For 12 crystals of three elements we calculated the volume per atom and formation energy with SevenNet-0+D3(BJ), using SevenNet, and the results are collected in the table below. The mean atomic mass is not a result of the calculations but follows directly from the formula.

```
crystal           structure  volume per atom (Å³)  formation energy (eV/atom)  mean atomic mass (u)
Si3CO8                   C2                 11.62                      −2.351                 18.69
Sc6AlN7                Immm                 10.76                      −1.989                 28.20
Al3InO6                  R3                  9.52                      −2.716                 29.18
KNbO3      cubic perovskite                 13.14                      −2.531                 36.00
MgZn6O7                 R3m                 12.12                      −1.654                 37.76
GeSnO4               I4_1/a                 10.64                      −1.692                 42.56
HfSiO4                 F222                 18.62                      −3.057                 45.10
ScTaO4                 P2_1                 10.93                      −3.257                 48.32
HgSO4                Pmn2_1                 13.15                      −1.134                 49.44
Bi3As5O12                P1                 16.27                      −1.261                 59.68
GaInSe2                  Cm                 27.32                      −0.530                 85.62
CdHg5S6                  Pm                 25.93                      −0.280                108.98
```

There is a general tendency for the volume per atom to be larger where the mean atomic mass is higher. A counterexample is GeSnO4, whose mean atomic mass (42.56 u) is higher than that of Si3CO8 (18.69 u) but whose volume per atom (10.64 Å³) is smaller than the value for Si3CO8 (11.62 Å³).

ScTaO4 and KNbO3 also go against the tendency: ScTaO4 has the higher mean atomic mass (48.32 u against 36.00 u), yet its volume per atom is smaller than that of KNbO3 (10.93 Å³ against 13.14 Å³). For the 9 crystals that contain oxygen, the mean volume per atom comes to 12.89 Å³, and for the rest it comes to 21.34 Å³. The largest volume per atom in the table belongs to GaInSe2, at 27.32 Å³, while Al3InO6 has the smallest, at 9.52 Å³.